These 9 point defects in crystals that contain silicon are listed with their change in volume per atom, distance to the site's neighbours and density of states near the Fermi level, which we calculated with LDA in Quantum ESPRESSO 7.5.

| crystal | crystal structure | defect | change in volume (%) | mean distance to neighbours (Å) | DOS within 0.4 eV of the Fermi level (states/eV per atom) |
|---|---|---|---|---|---|
| Pt5SiSb | P4/mmm | 20% Ir | -1.156 | 2.43 | 0.29 |
| Si2GeC | Cm | 11.1% B | 0.621 | 1.98 | 0.11 |
| Ti3Co3Si2Ge | P-62m | 25% As | 0.685 | 2.49 | 0.75 |
| Ti4Si3Ge | Cmmm | 6.25% Sc | 0.705 | 2.77 | 0.60 |
| NbSi2 | P6_422 | 16.7% As | 1.706 | 2.85 | 0.31 |
| Co2NiSi6 | P-3m1 | 16.7% Ge | 2.460 | 2.54 | 0.24 |
| TiSi | Pnma | 25% Mg | 4.923 | 2.68 | 0.56 |
| LaSi | Pnma | 25% In | 6.214 | 2.66 | 0.86 |
| PtSi | Pnma | 25% Sb | 9.793 | 2.80 | 0.30 |

Sort by change in volume per atom and the distance to the site's neighbours mostly climbs along, though a few crystals step out of line. LaSi with 25% In breaks this: its change in volume per atom is larger than that of NbSi2 with 16.7% As, 6.214 % against 1.706 %, yet its distance to the site's neighbours is smaller, 2.66 Å against 2.85 Å.

Co2NiSi6 with 16.7% Ge and Ti4Si3Ge with 6.25% Sc likewise go against the tendency. Although Co2NiSi6 with 16.7% Ge has a larger change in volume per atom than Ti4Si3Ge with 6.25% Sc (2.460 % and 0.705 %), the distance to the site's neighbours of Co2NiSi6 with 16.7% Ge is smaller (2.54 Å and 2.77 Å). NbSi2 with 16.7% As has the largest distance to the site's neighbours in the table, 2.85 Å, while Si2GeC with 11.1% B has the smallest, 1.98 Å.